Calculated band gap and ionisation energy of films that contain oxygen

Listed below are the band gap and ionisation energy of 10 films that contain oxygen, as calculated with r2SCAN using VASP 6.6.1. The crystal structures were relaxed beforehand with PBE.

| crystal | crystal structure | film | band gap (eV) | ionisation energy (eV) |
|---|---|---|---|---|
| CaV2O6(110) | C2/m | 13.8 Å | 2.8 | 7.62 |
| SrSb2O6(11-20) | P-31m | 10.7 Å | 2.4 | 7.48 |
| Bi2SeO2(101) | I4/mmm | 3.7 Å | 1.9 | 5.35 |
| SnSiO4(010) | Cmmm | 13.0 Å | 1.9 | 7.61 |
| HfSn3O8(010) | Cmmm | 10.3 Å | 1.6 | 7.47 |
| CdPdO2(110) | Pmna | 5.3 Å | 1.0 | 5.28 |
| Cs2O(11-20) | R-3m | 6.4 Å | 0.9 | 2.18 |
| Bi2TeO2(101) | I4/mmm | 11.5 Å | 0.8 | 4.14 |
| Li2CuO2(010) | Immm | 5.6 Å | 0.8 | 3.91 |
| NbVO4(100) | I-4m2 | 3.9 Å | 0.5 | 5.19 |

Where the band gap is larger, the ionisation energy is mostly higher too. Counter to this tendency, the ionisation energy of Cs2O(11-20) (2.18 eV) is lower than that of NbVO4(100) (5.19 eV), even though the band gap of Cs2O(11-20) is larger (0.9 eV vs 0.5 eV). Of the crystals listed, CaV2O6(110) has the largest band gap (2.8 eV) and NbVO4(100) the smallest band gap (0.5 eV).